## Young's modulus, elastic constant C11 and elastic constant C13 computed for a set of crystals that contain zinc

The values of Young's modulus, elastic constant C11 and elastic constant C13 shown here for 11 crystals that contain zinc were obtained from calculations with Stillinger-Weber, run in LAMMPS.

```
crystal      structure  Young's modulus (GPa)  C11 (GPa)  C13 (GPa)
Zn2CdHgTe4         I-4                     49         67      38.71
ZnCdHgTe3         P3m1                     48         77      31.13
Zn5HgTe5Se        P3m1                     54         77      38.68
Zn6HgTe7           R3m                     51         78      34.82
Zn5CdTe3Se3       P3m1                     74        113      43.07
Zn6Te4SeS        P-4m2                     75        121      54.85
Zn5Se2S3         I-4m2                     75        121      62.79
Zn4Hg4SeS7        P3m1                     77        122      57.96
Zn4CdTeSe4         R3m                     76        125      41.45
Zn8TeSe7           R3m                     80        129      43.95
ZnCd2S3           P3m1                    102        133      42.75
```

In most pairs of crystals, the one with the higher Young's modulus also has the higher elastic constant C13. A departure from this pattern is seen for ZnCd2S3 and Zn5Se2S3. Their Young's moduli are 102 GPa and 75 GPa, so ZnCd2S3 has the higher Young's modulus, but the elastic constants C13 are 42.75 GPa and 62.79 GPa, so the elastic constant C13 of ZnCd2S3 is lower. Separating the table into crystals that contain sulfur and those that do not gives mean elastic constants C13 of 54.59 GPa for the 4 in the first group and 38.83 GPa for the rest. The elastic constant C13 ranges from 31.13 GPa for ZnCdHgTe3 to 62.79 GPa for Zn5Se2S3. Although the Young's modulus of Zn5Se2S3 (75 GPa) is close to that of Zn4CdTeSe4 (76 GPa), the two differ noticeably in elastic constant C13, with 62.79 GPa against 41.45 GPa.